# Table of heat capacity at 300 K, minimum direct gap and electronic permittivity: crystals that contain hydrogen

This table holds calculated heat capacity at 300 K, minimum direct gap and electronic permittivity for 15 crystals that contain hydrogen. The method is PBEsol, and the program is VASP.

```
crystal           isobaric heat capacity at 300 K (J/(K·mol of atoms))  minimum direct gap (eV)  electronic relative permittivity
NaHF2 (R-3m)                                                      17.6                      7.1                              1.73
KHF2 (I4/mcm)                                                     18.9                      7.1                              1.94
LiHF2 (R-3m)                                                      16.8                      8.3                              1.94
K2HF (P4/mmm)                                                     21.9                      3.9                              2.40
AlHO2 (Pmn2_1)                                                    12.9                      6.0                              3.24
SrH2 (fluorite)                                                   14.2                      2.6                              3.83
Sr2H2BrCl (P4mm)                                                  19.1                      3.7                              3.90
GaHO2 (Pmn2_1)                                                    14.7                      3.4                              3.98
BaH2 (fluorite)                                                   15.5                      1.7                              4.00
MgH2 (rutile)                                                     12.0                      4.4                              4.13
InHO2 (Pmn2_1)                                                    15.5                      2.0                              4.27
SrH2 (Pnma)                                                       14.1                      3.7                              4.33
BaH2 (Pnma)                                                       15.4                      3.2                              4.59
CaH2 (Pnma)                                                       12.9                      3.6                              4.68
AlH3 (R-3c)                                                       10.0                      2.5                              5.05
```

Crystals with a higher heat capacity at 300 K mostly have a lower electronic permittivity. InHO2 and AlHO2 break the pattern. The heat capacity at 300 K of InHO2 is higher (15.5 J/(K·mol of atoms) against 12.9 J/(K·mol of atoms)), but its electronic permittivity is higher (4.27 against 3.24).